**Table of maximum atomic spin moment, gap between filled and empty levels and change in volume per atom for point defects in crystals that contain tin**

The table below lists maximum atomic spin moment, gap between filled and empty levels and change in volume per atom for 7 point defects in crystals that contain tin. All values were calculated with PBEsol in VASP.

```
crystal	crystal structure	defect	max. spin moment of an atom (μB)	gap between filled and empty levels (eV)	change in volume (%)
SnSe2O6	Pa-3	Al-doped, cell of 36 atoms	0.079	0.000	-3.867
SiGe2SnO8	Imm2	16.7% B	0.280	0.000	0.439
BaSnO3	cubic perovskite	12.5% Au	0.454	0.193	-0.101
HfSnO4	Cmmm	12.5% N, −0.8% biaxial strain in the (010) plane	0.522	0.000	0.256
ZnSnO3	C2/m	16.7% N	0.522	0.070	1.893
SnSiO4	Pc	12.5% N	0.570	0.974	1.962
SnO2	P1	6.25% N	0.611	1.027	0.400
```

Crystals with a larger maximum atomic spin moment mostly have a larger gap between filled and empty levels as well. It is a tendency, not a strict rule. Compare HfSnO4 with 12.5% N with BaSnO3 with 12.5% Au. HfSnO4 with 12.5% N has the larger maximum atomic spin moment of the two, 0.522 μB against 0.454 μB. Its gap between filled and empty levels is still smaller, 0.000 eV against 0.193 eV.